**Calculated change in volume per atom, density of states near the Fermi level and distance to the site's neighbours of point defects in crystals that contain nitrogen**

We ran PBEsol calculations in VASP for 8 point defects in crystals that contain nitrogen. The table gives the resulting change in volume per atom, density of states near the Fermi level and distance to the site's neighbours for each of them.

| crystal | crystal structure | defect | change in volume (%) | DOS within 0.4 eV of the Fermi level (states/eV per atom) | mean distance to neighbours (Å) |
|---|---|---|---|---|---|
| ZrTi3NbN5 | I4mm | 10% S | 11.339 | 0.419 | 2.5447 |
| Hf2Ti3N5 | C2/m | 16.7% Zr | 0.290 | 0.382 | 2.2204 |
| NbW2CN2 | Amm2 | 25% O | 1.159 | 0.398 | 2.2410 |
| ZrTi2N3 | Immm | 25% Mn | 0.517 | 0.469 | 2.1882 |
| GaInAsN | Pmm2 | 12.5% Si, −2% biaxial strain in the (100) plane | -2.033 | 0.181 | 2.4582 |
| HfTi2N3 | I4/mmm | Zr-doped, cell of 30 atoms | 0.332 | 0.383 | 2.1944 |
| WN | WC type | O-doped, cell of 36 atoms | 1.146 | 0.455 | 2.3071 |
| TaMo3N4 | P-6m2 | Nb-doped, cell of 32 atoms | -0.004 | 0.340 | 2.1810 |

The density of states near the Fermi level spans from 0.181 states/eV per atom for GaInAsN with 12.5% Si up to 0.469 states/eV per atom for ZrTi2N3 with 25% Mn. There is a general tendency for a higher density of states near the Fermi level to come with a larger change in volume per atom, with some exceptions. An exception to this trend shows up with ZrTi3NbN5 with 10% S and ZrTi2N3 with 25% Mn. Although ZrTi3NbN5 with 10% S has the larger change in volume per atom of the two (11.339 % against 0.517 %), its density of states near the Fermi level is lower, at 0.419 states/eV per atom against 0.469 states/eV per atom.